In VASP 6.6.1, with PBEsol, the change in volume per atom, distance to the site's neighbours and maximum gap near the Fermi level were calculated for 12 point defects in crystals that contain germanium, and the table reports the results.

```
crystal     crystal structure                                          defect  change in volume (%)  mean distance to neighbours (Å)  max. gap near the Fermi level (eV)
GeSeS                      Cc                                          25% Sb                -3.110                             2.71                               0.210
ZnGeP2                  I-42d                      Sn-doped, cell of 32 atoms                 2.158                             2.57                               0.456
GeSn3O8                  Cmmm                      Ga-doped, cell of 24 atoms                -1.700                             2.01                               1.160
ZrPtGe           half-Heusler                      Ti-doped, cell of 24 atoms                -1.229                             2.58                               1.238
Si2GeN4                    Pm                      Fe-doped, cell of 28 atoms                 1.641                             1.83                               1.240
SiGeO4                   Cmmm  12.5% N, −1% biaxial strain in the (001) plane                 0.869                             1.85                               2.114
Ge3N4                  P6_3/m                                        16.7% Al                 0.780                             1.85                               2.142
ScTaSiGeO8              I-4m2                      Nb-doped, cell of 48 atoms                -0.019                             2.12                               3.314
Si7Ge5N16                  P1                      Al-doped, cell of 28 atoms                 0.248                             1.86                               3.622
Si3GeO8                  Pmmm                      Ga-doped, cell of 48 atoms                 1.702                             1.93                               3.750
Si5GeN8                    Pm                       B-doped, cell of 28 atoms                -2.437                             1.61                               3.959
K2GeF6                  P-3m1                      Al-doped, cell of 54 atoms                -0.308                             1.81                               5.965
```

The change in volume per atom ranges from -3.110 % for GeSeS with 25% Sb to 2.158 % for Sn-doped ZnGeP2. No clear link between the change in volume per atom and the distance to the site's neighbours appears among these crystals.